A table of crystals that contain oxygen with their band gap, effective hole mass and effective electron mass

Let us work through a set of 7 crystals that contain oxygen. Their band gap, effective hole mass and effective electron mass were calculated with CP2K at the PBE level and are listed below. All crystal structures were first relaxed with PBEsol, and the calculations were then done on those structures.

```
crystal              band gap (eV)  hole mass (mₑ)  electron mass (mₑ)
Y2Si2O7 (C2/m)                 5.0             2.6                 0.5
LuTaO4 (P2/c)                  4.1             2.0                 2.0
Li2TaNbO6 (C2)                 3.8             1.5                 1.7
ZrHf2TiO8 (Cm)                 2.9             3.2                 1.0
CaLi2Ta2O7 (I4/mmm)            2.2             1.6                 0.4
BaTi2PbO6 (Fm-3m)              1.8             0.8                 0.6
NbInGe2O6 (P4/mmm)             0.8             1.0                 0.3
```

The largest band gap in the table belongs to Y2Si2O7 (5.0 eV). The smallest belongs to NbInGe2O6 (0.8 eV). Comparing the columns, crystals with a larger band gap mostly have a larger effective hole mass as well. An exception appears with LuTaO4 and ZrHf2TiO8. Although LuTaO4 has the larger band gap (4.1 eV against 2.9 eV), its effective hole mass of 2.0 mₑ is smaller than the 3.2 mₑ of ZrHf2TiO8.